The table lists the mean nearest-neighbour distance, maximum zone-centre phonon frequency without LO shift and density of 9 crystals that contain tellurium. All values were calculated with PBEsol in the unnamed code.

| crystal | structure | mean nearest-neighbour distance (Å) | max. phonon at Γ, no LO shift (cm⁻¹) | density (g/cm³) |
|---|---|---|---|---|
| CaTeO4 | Cmcm | 1.91 | 814.62 | 4.2 |
| In4Te5O | Cm | 2.54 | 638.35 | 5.5 |
| ZrCdCu2Te4 | Aem2 | 2.59 | 226.72 | 6.0 |
| InCuTe2 | P-4m2 | 2.62 | 177.29 | 6.1 |
| MgCd2Te3 | Cmc2_1 | 2.79 | 255.29 | 5.2 |
| MgHg3Te4 | P-43m | 2.80 | 240.63 | 6.9 |
| AgInTe2 | R-3m | 2.94 | 129.02 | 7.6 |
| GaIn3Te4 | P-1 | 3.01 | 129.16 | 6.8 |
| Sn3Te2Se | P-3m1 | 3.06 | 142.35 | 6.5 |

Of all entries, AgInTe2 shows the highest density (7.6 g/cm³). The lowest density belongs to CaTeO4 (4.2 g/cm³). Sorting by density roughly sorts by maximum zone-centre phonon frequency without LO shift in the opposite direction. The match is not exact. Compare MgHg3Te4 with InCuTe2. The density of MgHg3Te4 is higher, at 6.9 g/cm³ versus 6.1 g/cm³. Its maximum zone-centre phonon frequency without LO shift, at 240.63 cm⁻¹ versus 177.29 cm⁻¹, is higher all the same.